Below are calculated values of the surface energy, work function and density of states near the Fermi level for 9 films that contain titanium. The method is PBEsol, and the program is Quantum ESPRESSO 7.5.

```
crystal          crystal structure    film  surface energy (J/m²)  work function (eV)  DOS within 0.2 eV of the Fermi level (states/eV per atom)
TiCd(100)                   P4/nmm  10.0 Å                   1.56                 3.7                                                      0.984
TiAl2Co(11-20)                 R3m   4.3 Å                   1.60                 4.0                                                      0.925
TiRuMo2N2(100)                Imm2   4.2 Å                   1.97                 3.9                                                      0.874
Ti2AlRu(110)                P4/mmm   6.6 Å                   2.05                 4.6                                                      0.901
Ti2AlCo2Ir(010)               Amm2   3.8 Å                   2.19                 4.1                                                      0.709
Ti2NbCN2(001)                 Immm   4.6 Å                   2.80                 3.1                                                      0.447
HfTi5N6(100)                  C2/m   4.5 Å                   3.12                 3.4                                                      0.524
TiOs(110)                CsCl type  10.8 Å                   3.20                 4.8                                                      0.626
TiW4(010)                     Fmmm   9.0 Å                   3.27                 4.9                                                      0.880
```

The table shows an inverse link. A higher surface energy mostly comes with a lower density of states near the Fermi level. TiW4(010) does not fit the pattern when set beside Ti2NbCN2(001). Its surface energy is higher (3.27 J/m² against 2.80 J/m²). Its density of states near the Fermi level is higher (0.880 states/eV per atom against 0.447 states/eV per atom). The 3 crystals that contain aluminium have a mean surface energy of 1.95 J/m². For the others, the mean is 2.65 J/m². The surface energy ranges from 1.56 J/m² for TiCd(100) to 3.27 J/m² for TiW4(010).